The following table lists 7 crystals with the Heusler structure together with their lattice parameter a and elastic constant C11, values that were obtained from PET-OMat-S calculations carried out in UPET. Whereas the other quantities were calculated, the mean atomic mass is obtained directly from the formula of each crystal.

```
crystal  mean atomic mass (u)  a (Å)  C11 (GPa)
Al2CoIr                 76.28  5.890        275
AlRu2W                 103.24  6.123        240
Ni2CuMo                 69.22  5.812        203
VNi2Sn                  71.76  6.040        154
AgAuPd2                129.42  6.430        130
TbGaAg2                111.10  6.845         81
CuHg2Sn                145.86  7.102         40
```

Of all the crystals listed, Al2CoIr shows the highest elastic constant C11 (275 GPa), while the lowest elastic constant C11 belongs to CuHg2Sn (40 GPa). The lattice parameter a and the elastic constant C11 tend to run in opposite directions here: a larger lattice parameter a usually goes together with a lower elastic constant C11. Al2CoIr runs against this tendency: its lattice parameter a of 5.890 Å is larger than that of Ni2CuMo (5.812 Å), yet its elastic constant C11, 275 GPa, is higher than the 203 GPa found for Ni2CuMo.